Computed density of states near the Fermi level and defect formation energy of point defects in crystals that contain phosphorus

For 11 point defects in crystals that contain phosphorus, the density of states near the Fermi level and defect formation energy given below were calculated with PBEsol using GPAW.

```
crystal    crystal structure                                                      defect  DOS within 0.4 eV of the Fermi level (states/eV per atom)  defect formation energy (eV)
BaRh2AsP                I4mm                          P-on-As antisite, cell of 25 atoms                                                       0.61                         -0.43
Cr2WP3                 P-6m2                          P-on-Cr antisite, cell of 24 atoms                                                       0.52                          3.48
TlAuP2                   R3m  Au-on-P antisite (next to 1 Au and 3 Tl), cell of 28 atoms                                                       0.50                          0.01
TaWMoP3                 Amm2          P vacancy (next to 4 Ta and 2 W), cell of 29 atoms                                                       0.47                          3.69
MoP                 P6_3/mmc            P-on-Mo antisite (site 2 of 2), cell of 32 atoms                                                       0.43                          5.01
TaNb3AsP3               Pmm2         Nb vacancy (next to 4 As and 2 P), cell of 31 atoms                                                       0.40                          3.94
NiMoP2              P6_3/mmc                         Ni-on-Mo antisite, cell of 32 atoms                                                       0.39                          2.26
CrAsP                   C2/m                          P-on-As antisite, cell of 36 atoms                                                       0.37                         -0.43
CaCuP               P6_3/mmc                                 P vacancy, cell of 23 atoms                                                       0.33                          3.84
Hf2Si2PI                P4mm                          Si-on-P antisite, cell of 24 atoms                                                       0.30                          1.50
SiP2                    Pa-3                          Si-on-P antisite, cell of 24 atoms                                                       0.19                          1.63
```

Knowing the density of states near the Fermi level of one of these crystals gives little indication of its defect formation energy. Of the entries, 3 contain molybdenum. Their defect formation energy averages 3.65 eV, against 1.69 eV for the others.

Each defect is neutral, and its energy is calculated for atoms exchanged with the pure elements.